Densities of states near the Fermi level in a set of crystals that contain niobium

This table reports calculated densities of states near the Fermi level for 13 crystals that contain niobium. The calculations were made with optB88-vdW in VASP 6.6.1. Before these calculations, I relaxed the crystal structures with PBE. Unlike the other columns, the mean atomic mass was not calculated but derived from the formula of each crystal.

```
crystal,mean atomic mass (u),DOS within 0.2 eV of the Fermi level (states/eV per atom)
Nb2S5 (I4/mmm),49,0.464
Ta2Nb2CN3 (P3m1),75,0.273
ZrHfNbN3 (P3m1),67,0.373
NbSnPb2O6 (P4/mmm),72,0.443
NbMo2CN2 (P3m1),54,0.333
TaNbC (P3m1),95,0.296
TaNbN2 (P-6m2),75,0.191
NaNbO2 (P3m1),37,0.515
NbSiC2 (P6_3mc),36,0.424
Ta2NbMoC4 (Cm),75,0.298
ZrNb2N3 (I4/mmm),53,0.414
TaNb2Si6 (C222),59,0.379
Sr2NbSnO6 (P4/mmm),48,0.307
```

The density of states near the Fermi level is highest for NaNbO2 and lowest for TaNbN2, with values of 0.515 states/eV per atom and 0.191 states/eV per atom. Crystals with a higher density of states near the Fermi level mostly have a lower mean atomic mass. NbSnPb2O6 does not fit this tendency: its density of states near the Fermi level is higher than that of Sr2NbSnO6 (0.443 states/eV per atom against 0.307 states/eV per atom), yet its mean atomic mass is higher (72 u against 48 u). Taking the 5 crystals that contain tantalum as a group, I obtain a mean density of states near the Fermi level of 0.287 states/eV per atom, against 0.409 states/eV per atom for all other entries.